### Table of outward shift of the neighbours, maximum shift of a host atom and gap between filled and empty levels for point defects in crystals that contain oxygen

This table collects calculated outward shift of the neighbours, maximum shift of a host atom and gap between filled and empty levels for 15 point defects in crystals that contain oxygen. All values come from r2SCAN+rVV10 calculations carried out in the unnamed plane-wave code.

```
crystal,crystal structure,defect,mean outward shift of neighbours (Å),max. shift of a host atom (Å),gap between filled and empty levels (eV)
Sc2AlGaO6,R3,"O vacancy (site 2 of 2), cell of 39 atoms",-0.01,0.21,2.4
ZnO,P4_2/mnm,"O vacancy, +3% biaxial strain in the (001) plane, cell of 31 atoms",-0.15,0.24,1.9
Na2O,antifluorite,"O vacancy, cell of 47 atoms",0.13,0.13,1.4
ZrO2,P4_2/nmc,"Zr vacancy, cell of 23 atoms",0.09,0.29,1.0
LaOF,R-3m,"F vacancy, cell of 23 atoms",-0.01,0.02,1.0
YTaPb2O6,Amm2,"Pb vacancy, cell of 29 atoms",0.41,0.70,0.9
ScNbPb2O6,Amm2,"Pb vacancy, cell of 29 atoms",0.24,0.68,0.9
YNbO4,C2/c,"Y vacancy, cell of 23 atoms",0.17,0.37,0.5
CoAgO2,P6_3/mmc,"Co vacancy, cell of 31 atoms",0.12,0.14,0.2
Mg14Ge5O24,Pbam,"Mg vacancy (site 6 of 6), cell of 85 atoms",0.13,0.25,0.2
ScAl3O6,R3,"Al vacancy (site 3 of 3), cell of 39 atoms",0.16,0.25,0.1
Ti3O,P-31c,"Ti vacancy, cell of 47 atoms",0.08,0.10,0.0
Sr2GaSbO6,I4/m,"Sb vacancy, cell of 39 atoms",0.05,0.19,0.0
WO3,P4/ncc,"O vacancy (next to 1 W), cell of 31 atoms",0.56,0.56,0.0
MnNiHO3,Cmc2_1,"Ni vacancy, cell of 23 atoms",0.10,0.47,0.0
```

A larger outward shift of the neighbours generally goes with a larger maximum shift of a host atom in this table, with some exceptions. One exception is the O vacancy in Na2O: its outward shift of the neighbours of 0.13 Å is larger than the -0.15 Å of the O vacancy in ZnO, but its maximum shift of a host atom, 0.13 Å, is smaller than that of the O vacancy in ZnO, 0.24 Å.